For 7 crystals of space group R3c that contain oxygen, the density, volume per atom, lattice parameter c and band gap given below were computed with GPAW at the revPBE level. With revPBE, calculated band gaps typically fall below those obtained experimentally.

| crystal | density (g/cm³) | volume per atom (Å³) | c (Å) | band gap (eV) |
|---|---|---|---|---|
| ScAlO3 | 3.877 | 10.273 | 13.482 | 4.7 |
| LiNbO3 | 4.391 | 11.182 | 14.108 | 3.6 |
| ScGaO3 | 4.804 | 11.245 | 14.070 | 3.4 |
| ScInO3 | 5.406 | 12.764 | 14.706 | 2.7 |
| AlInO3 | 5.855 | 10.765 | 13.652 | 2.3 |
| GaInO3 | 6.579 | 11.739 | 14.158 | 1.4 |
| LiTaO3 | 7.018 | 11.163 | 14.004 | 3.6 |

A larger lattice parameter c is, for the most part, accompanied by a larger volume per atom. A counterexample is given by LiNbO3 and ScGaO3. With a lattice parameter c of 14.108 Å, LiNbO3 exceeds ScGaO3 (14.070 Å) in this respect, but its volume per atom, 11.182 Å³, is smaller than the 11.245 Å³ found for ScGaO3. The largest lattice parameter c in the table, 14.706 Å, belongs to ScInO3, and the smallest, 13.482 Å, to ScAlO3. Descending one group of the periodic table, as in ScAlO3 13.482 Å, ScGaO3 14.070 Å, ScInO3 14.706 Å, the lattice parameter c rises monotonically.